The extinction coefficient at 193 nm, onset of strong absorption and reflectance at 589 nm of 8 crystals that contain silver were computed with VASP, using r2SCAN (shifted to the PBE0 gap), and are shown in the following table.

| crystal | structure | extinction coefficient at 193 nm | onset of absorption above 10 per μm (eV) | reflectance at 589 nm (%) |
|---|---|---|---|---|
| ScAg2BiS4 | P2/m | 2.604 | 3.4 | 28 |
| ScAg2SbS4 | P2/m | 2.589 | 2.8 | 31 |
| ScAg2AsS4 | P2/m | 2.486 | 2.7 | 34 |
| ScInAg2S4 | P2/m | 1.744 | 3.8 | 18 |
| GaInAg2S4 | I-42m | 1.421 | 3.5 | 19 |
| MgAg2GeSe4 | I-4 | 1.368 | 3.1 | 21 |
| Mg2Ag4GeSnSe8 | C2 | 1.364 | 3.0 | 21 |
| MgAg2SnSe4 | I-4 | 1.343 | 2.9 | 22 |

Of the crystals in the table, ScAg2AsS4 has the highest reflectance at 589 nm (34 %) and ScInAg2S4 the lowest (18 %). If one sorts the crystals by reflectance at 589 nm, the onset of strong absorption mostly moves the other way: a higher reflectance at 589 nm tends to come with a lower onset of strong absorption. The tendency does not hold for ScAg2BiS4 and Mg2Ag4GeSnSe8. With 28 % against 21 %, ScAg2BiS4 has the higher reflectance at 589 nm, but with 3.4 eV against 3.0 eV, its onset of strong absorption is higher. Going down a group in the series ScAg2AsS4 34 %, ScAg2SbS4 31 %, ScAg2BiS4 28 %, the reflectance at 589 nm decreases at every step. The mean reflectance at 589 nm is 28 % for the 4 crystals that contain scandium and 21 % for all others.